All the values in the table below come from calculations, not measurements: WC in Quantum ESPRESSO was used to work out the elastic constant C12 and minimum direct gap of 8 crystals with the cubic perovskite structure.

| crystal | C12 (GPa) | minimum direct gap (eV) |
|---|---|---|
| KMgF3 | 38 | 7.42 |
| KZnF3 | 51 | 5.45 |
| KCdF3 | 33 | 4.66 |
| SrHfO3 | 75 | 4.07 |
| SrZrO3 | 75 | 3.58 |
| SrTiO3 | 104 | 2.20 |
| SrSnO3 | 81 | 2.09 |
| TiGeO3 | 125 | 2.08 |

As a rule, crystals with a higher elastic constant C12 have a smaller minimum direct gap, though there are exceptions. Not every pair follows this. The minimum direct gap of KMgF3 (7.42 eV) is larger than that of KCdF3 (4.66 eV), even though KMgF3 has a higher elastic constant C12, 38 GPa against 33 GPa. The elastic constant C12 ranges from 33 GPa for KCdF3 up to 125 GPa for TiGeO3.